A survey of change in volume per atom and distance to the site's neighbours in beryllium-doped crystals

The table below lists the calculated change in volume per atom and distance to the site's neighbours of 6 beryllium-doped crystals. All values were obtained with PBEsol in the unnamed plane-wave code.

```
crystal,crystal structure,defect,change in volume (%),mean distance to neighbours (Å)
BiFeO3,R3c,"Be-doped, cell of 40 atoms",-1.472,2.1452
ZnSnP2,I-42d,"Be-doped, cell of 32 atoms",-3.539,2.1969
InP,zinc blende,"Be-doped, cell of 32 atoms",-3.309,2.2151
Ni,fcc,"Be-doped, cell of 27 atoms",-0.959,2.4135
WSi2,I4/mmm,"Be-doped, cell of 27 atoms",-0.764,2.5807
Ru,hcp,"Be-doped, cell of 36 atoms",-0.576,2.6568
```

- The spread in change in volume per atom is bounded by Be-doped ZnSnP2, at −3.539 %, and Be-doped Ru, at −0.576 %.
- As a rule, though not without exceptions, the distance to the site's neighbours rises with the change in volume per atom.
- The tendency does not hold everywhere. For Be-doped BiFeO3, the change in volume per atom is −1.472 %, above the −3.539 % of Be-doped ZnSnP2, but the distance to the site's neighbours of Be-doped BiFeO3, 2.1452 Å, is smaller than that of Be-doped ZnSnP2, 2.1969 Å.